For 8 crystals that contain lanthanum I ran r2SCAN calculations in VASP to get the Poisson's ratio and elastic constant C44. The values are in the table.

| crystal | Poisson's ratio | C44 (GPa) |
|---|---|---|
| KLaTi2O6 (P4/mmm) | 0.2585 | 106 |
| LaNbSi2O8 (I-4m2) | 0.3359 | 56 |
| LaO (rock salt) | 0.2841 | 53 |
| LaN (wurtzite) | 0.3925 | 41 |
| LaCd (CsCl type) | 0.3170 | 32 |
| La3Pb (Cu3Au type) | 0.2870 | 26 |
| LaAu3 (P4/mmm) | 0.4315 | 11 |
| LaAlHg2 (Heusler) | 0.4783 | 1 |

The Poisson's ratio of LaAlHg2, 0.4783, is the highest Poisson's ratio here, while that of KLaTi2O6, 0.2585, is the lowest Poisson's ratio. As a rough rule, a higher elastic constant C44 comes with a lower Poisson's ratio in these crystals.

Compare LaNbSi2O8 and La3Pb. The elastic constant C44 of LaNbSi2O8 is higher (56 GPa against 26 GPa), and still its Poisson's ratio is higher (0.3359 against 0.2870). I split the table: the 3 crystals that contain oxygen average 0.2928 in Poisson's ratio, the remaining ones 0.3813.